# Films that contain lead: ionisation energy, band gap, electron affinity and surface energy

Listed here are 9 films that contain lead together with their ionisation energy, band gap, electron affinity and surface energy, each obtained from a PBE calculation in GPAW 26.7.0.

| crystal | crystal structure | film | ionisation energy (eV) | band gap (eV) | electron affinity (eV) | surface energy (J/m²) |
|---|---|---|---|---|---|---|
| PbSbBrO2(100) | I4mm | 5.9 Å | 5.2 | 1.169 | 4.07 | 0.4 |
| Pb3Te2Se(10-10) | P-3m1 | 15.8 Å | 4.6 | 0.618 | 3.98 | 0.3 |
| PbSe(001) | rock salt | 18.6 Å | 4.5 | 0.846 | 3.69 | 0.2 |
| ZrTiPb2O6(010) | Amm2 | 16.1 Å | 5.3 | 2.450 | 2.86 | 0.6 |
| Ba2PbO4(001) | I4/mmm | 13.4 Å | 4.0 | 1.447 | 2.57 | 0.5 |
| PbAs2O6(11-20) | P-31m | 7.5 Å | 7.3 | 2.887 | 4.39 | 0.6 |
| PbTe(110) | rock salt | 11.6 Å | 4.6 | 0.351 | 4.26 | 0.3 |
| CaPbO2(100) | Pmma | 7.4 Å | 3.2 | 1.438 | 1.81 | 0.3 |
| PbS(10-10) | P6_3mc | 3.6 Å | 4.2 | 0.829 | 3.41 | 0.3 |

Where the band gap is larger, the surface energy is mostly higher as well. Not every pair follows the pattern. For PbSe(001) and PbTe(110), the band gaps are 0.846 eV and 0.351 eV, so PbSe(001) has the larger band gap, yet the surface energies are 0.2 J/m² and 0.3 J/m², and the surface energy of PbSe(001) is the lower one. Ba2PbO4(001) and CaPbO2(100) differ little in band gap (1.447 eV and 1.438 eV) but clearly in surface energy (0.5 J/m² and 0.3 J/m²). For the 5 crystals in the table that contain oxygen, the mean band gap comes to 1.878 eV. The remaining crystals have a mean of 0.661 eV.